Calculated mean nearest-neighbour distance and surface energy of films with (001) faces that contain oxygen

Here 7 films with (001) faces that contain oxygen are set side by side by their mean nearest-neighbour distance and surface energy. Every value was computed with PET-OMAD-S using UPET 0.3.1.

```
crystal,crystal structure,film,mean nearest-neighbour distance (Å),surface energy (J/m²)
MgO(001),rock salt,8.5 Å,2.1007,0.98
NiO(001),rock salt,10.2 Å,1.9650,0.45
MgTa2O6(001),P4_2/mnm,18.4 Å,1.9391,2.23
NbO2(001),C2/m,12.6 Å,1.9169,0.71
CaMoO4(001),I4_1/a,5.5 Å,1.8599,0.44
La2SO6(001),C2/c,12.1 Å,1.8506,0.50
MgWO4(001),P2/c,10.0 Å,1.8439,1.17
```

Comparing the surface energy with the mean nearest-neighbour distance reveals no obvious pattern among these crystals. Averaged over the 3 crystals that contain magnesium, the surface energy comes to 1.46 J/m². The remaining crystals average 0.53 J/m².